**Band gap, elastic constant C11 and elastic constant C44 for crystals that contain tin**

The table lists 6 crystals that contain tin. For each, it gives the band gap, elastic constant C11 and elastic constant C44. The values were calculated with PBEsol in VASP 6.6.1.

| crystal | band gap (eV) | C11 (GPa) | C44 (GPa) |
|---|---|---|---|
| BaSn2 (P-3m1) | 0.000 | 71.67 | 29.6 |
| MgAgPdSn (F-43m) | 0.000 | 112.47 | 56.3 |
| GeSnO2 (P4mm) | 0.469 | 112.71 | 27.3 |
| SnP3 (R-3m) | 0.000 | 120.94 | 31.4 |
| Si2Ge3Sn (I-4m2) | 0.152 | 137.54 | 55.4 |
| CePdSn (half-Heusler) | 0.186 | 158.75 | 28.1 |

Elastic constant C44 and band gap tended to move in opposite directions. A higher elastic constant C44 usually came with a smaller band gap. The tendency failed for Si2Ge3Sn and BaSn2. Si2Ge3Sn had a higher elastic constant C44 (55.4 GPa against 29.6 GPa). But its band gap of 0.152 eV was larger than the 0.000 eV of BaSn2.